## Table of surface energy, ionisation energy, electron affinity and minimum direct gap for films with (010) faces

Consider 8 films with (010) faces. For each of them, surface energy, ionisation energy, electron affinity and minimum direct gap were calculated with LDA, using VASP 6.6.1, and the results are collected in the table.

| crystal | crystal structure | film | surface energy (J/m²) | ionisation energy (eV) | electron affinity (eV) | minimum direct gap (eV) |
|---|---|---|---|---|---|---|
| BaSnS2(010) | P2_1/c | 17.8 Å | 0.3 | 3.823 | 2.2 | 1.73 |
| AlIn3As4(010) | Cm | 4.2 Å | 0.6 | 5.402 | 3.9 | 1.66 |
| Ta2O5(010) | Cmmm | 6.5 Å | 0.9 | 5.916 | 4.1 | 2.91 |
| GeSe2(010) | Fdd2 | 9.7 Å | 0.4 | 5.988 | 4.7 | 1.32 |
| MgZn2S3(010) | Cc | 17.2 Å | 0.7 | 6.210 | 3.6 | 2.56 |
| SiO2(010) | Cc | 12.8 Å | 2.0 | 6.615 | 4.9 | 1.72 |
| TiZnMoO6(010) | Cm | 5.5 Å | 0.8 | 7.465 | 5.3 | 2.16 |
| SnSiO4(010) | Cmmm | 12.8 Å | 1.5 | 7.576 | 5.9 | 1.69 |

At the top of the range stands SiO2(010), with a surface energy of 2.0 J/m². At the bottom stands BaSnS2(010), with 0.3 J/m². Next, set surface energy against ionisation energy. On the whole, the crystals with a higher surface energy are those with a higher ionisation energy.

Compare Ta2O5(010) with MgZn2S3(010). With 0.9 J/m² against 0.7 J/m², Ta2O5(010) has the higher surface energy, and still its ionisation energy is lower: 5.916 eV against 6.210 eV. Among the crystals, 4 contain oxygen. Their mean surface energy is 1.3 J/m², while that of the others is 0.5 J/m².